# Gap between filled and empty levels and maximum atomic spin moment across point defects in crystals that contain sodium

Below are 7 point defects in crystals that contain sodium. For each, gap between filled and empty levels and maximum atomic spin moment were computed with WC in SIESTA. Before these calculations, each structure was relaxed with r2SCAN.

| crystal | crystal structure | defect | gap between filled and empty levels (eV) | max. spin moment of an atom (μB) |
|---|---|---|---|---|
| Na6BrClO2 | Fm-3m | Se-doped, cell of 40 atoms | 0.00 | 0.205 |
| Na2BiSbO4 | C2 | N-doped, cell of 32 atoms | 0.29 | 0.301 |
| NaHS | P2_1/m | H interstitial, cell of 37 atoms | 0.30 | 0.394 |
| Na3BN2 | P2_1/c | N interstitial, cell of 25 atoms | 0.80 | 0.429 |
| NaLuS2 | R-3m | As-doped, cell of 28 atoms | 0.00 | 0.494 |
| NaTlO2 | R-3m | N-doped, cell of 28 atoms | 0.10 | 0.625 |
| NaCrS2 | R-3m | Cr vacancy, cell of 27 atoms | 0.00 | 2.845 |

The maximum atomic spin moment does not follow the gap between filled and empty levels in any clear way.